This table holds calculated formation energy, mean nearest-neighbour distance and density for 15 crystals that contain chlorine. I ran the calculations in VASP 6.6.1 at the PBE level. No calculation was needed for the mean atomic mass, since the formula fixes it.

| crystal | formation energy (eV/atom) | mean nearest-neighbour distance (Å) | density (g/cm³) | mean atomic mass (u) |
|---|---|---|---|---|
| Cd2AsCl (P3m1) | -0.3992 | 2.6499 | 4.4 | 84 |
| Cs2NaAuCl6 (I4/mmm) | -1.3186 | 2.6848 | 3.5 | 70 |
| TaBiN2Cl2 (Cmmm) | -0.4097 | 2.2485 | 7.0 | 81 |
| BaSrCl4 (Pmmn) | -2.5648 | 3.0694 | 3.2 | 61 |
| InTlGeI3Cl3 (R3m) | -0.6537 | 2.7000 | 4.4 | 98 |
| Ga3Ni3P4Cl4 (Imm2) | -0.3852 | 2.3232 | 4.2 | 46 |
| CsKScAgCl6 (F-43m) | -1.7856 | 2.7710 | 3.1 | 54 |
| Na3LiBrCl3 (Ima2) | -1.7327 | 2.5517 | 1.9 | 33 |
| BaCu2PCl (I4mm) | -0.8204 | 2.6339 | 4.4 | 66 |
| KTiAsCl2 (P-6m2) | -1.2201 | 2.6036 | 2.7 | 47 |
| Cs2Cd2I3Cl3 (P-4m2) | -1.2425 | 3.0364 | 4.3 | 98 |
| CsZrCl3 (P6_3/mmc) | -1.7104 | 2.8579 | 3.6 | 66 |
| CsRbPtBr3Cl3 (R3m) | -1.2081 | 2.7199 | 4.1 | 84 |
| Cu2PbP2Cl2 (Fmm2) | -0.2447 | 2.3502 | 4.7 | 67 |
| Rb2SnCl6 (P4/mnc) | -1.5153 | 2.7213 | 2.9 | 56 |

Crystals with a higher density mostly have a higher formation energy as well. I note CsZrCl3 and KTiAsCl2 as one departure from the rule. The density of CsZrCl3 (3.6 g/cm³) is higher than that of KTiAsCl2 (2.7 g/cm³), and still its formation energy, -1.7104 eV/atom, is lower than -1.2201 eV/atom. In this table the highest density belongs to TaBiN2Cl2, with 7.0 g/cm³, and the lowest density to Na3LiBrCl3, with 1.9 g/cm³.